## The maximum shift of a host atom and outward shift of the neighbours of point defects in crystals that contain gallium

In the table that follows, 14 point defects in crystals that contain gallium are listed together with their maximum shift of a host atom and outward shift of the neighbours, as calculated with PBE in the unnamed code.

| crystal | crystal structure | defect | max. shift of a host atom (Å) | mean outward shift of neighbours (Å) |
|---|---|---|---|---|
| Al2Ga4InSb7 | Cm | Ga vacancy (site 4 of 4), cell of 27 atoms | 0.426 | -0.3 |
| ScGaO3 | Cm | O vacancy (next to 1 Ga and 2 Sc), cell of 29 atoms | 0.260 | -0.2 |
| AlGa2As3 | I-4m2 | Ga vacancy, cell of 53 atoms | 0.158 | -0.2 |
| Sc3Al2GaN6 | R3 | Ga-on-Sc antisite, cell of 24 atoms | 0.117 | -0.1 |
| GaB6As | C2 | B vacancy (site 12 of 12), cell of 31 atoms | 0.665 | -0.1 |
| Ga4As3P | R3m | P vacancy, −0.5% biaxial strain in the (0001) plane, cell of 31 atoms | 0.462 | -0.1 |
| YGa5Co | P4/mmm | Co vacancy, cell of 27 atoms | 0.052 | 0.0 |
| AlGa2In5Sb8 | Amm2 | In-on-Sb antisite (next to 2 Ga and 2 In), cell of 32 atoms | 0.120 | 0.0 |
| Al3Ga2InTe6 | – | Al-on-Ga antisite, sheet, cell of 36 atoms | 0.048 | 0.0 |
| Ga2SbP | R3m | Ga-on-P antisite, cell of 28 atoms | 0.085 | 0.0 |
| Be2Al3GaO8 | Pm | O vacancy (site 5 of 8), cell of 41 atoms | 0.240 | 0.0 |
| GaInS3 | R3c | Ga vacancy, cell of 29 atoms | 0.199 | 0.1 |
| AlGaAg2Se4 | I-4 | Se vacancy, cell of 39 atoms | 0.819 | 0.1 |
| CaGa4O7 | C2/c | Ga vacancy (site 2 of 2), cell of 23 atoms | 0.497 | 0.2 |

At one end of the range lies the Se vacancy in AlGaAg2Se4, with a maximum shift of a host atom of 0.819 Å, and at the other end lies the Al-on-Ga antisite in Al3Ga2InTe6, with a maximum shift of a host atom of 0.048 Å. For these crystals, knowledge of the maximum shift of a host atom gives no clear indication of the outward shift of the neighbours.